# Computed formation energy and Poisson's ratio for crystals of three elements

The table below holds the formation energy and Poisson's ratio of 16 crystals of three elements, obtained from PBEsol calculations performed in SIESTA.

| crystal | formation energy (eV/atom) | Poisson's ratio |
|---|---|---|
| MgTaO3 (cubic perovskite) | −2.41 | 0.3881 |
| MgHg2Te3 (P3m1) | −0.36 | 0.3735 |
| Y2ZnS4 (spinel) | −1.85 | 0.3465 |
| NaO3F (P2_13) | −0.68 | 0.3457 |
| TiAlCu (P3m1) | −0.06 | 0.3437 |
| HfPtSi (half-Heusler) | −1.03 | 0.3185 |
| MgSiP2 (I-42d) | −0.40 | 0.3145 |
| CsCdCl3 (cubic perovskite) | −1.79 | 0.3124 |
| LiAgO (P4/mmm) | −0.96 | 0.3095 |
| Mg3BN3 (P4/mmm) | −1.03 | 0.3064 |
| Cs3NaCl4 (Pm-3m) | −2.08 | 0.2993 |
| BaPb2P2 (P-3m1) | −0.53 | 0.2936 |
| ZnCuS4 (P2_1/c) | −0.46 | 0.2901 |
| VBS4 (I-4) | −0.50 | 0.2727 |
| K2PdF4 (P4/mmm) | −2.30 | 0.2694 |
| Hf2SiN4 (spinel) | −1.60 | 0.2520 |

MgTaO3 has the highest Poisson's ratio in the table at 0.3881, while Hf2SiN4 has the lowest at 0.2520. Across these crystals, the Poisson's ratio does not follow the formation energy in any evident way.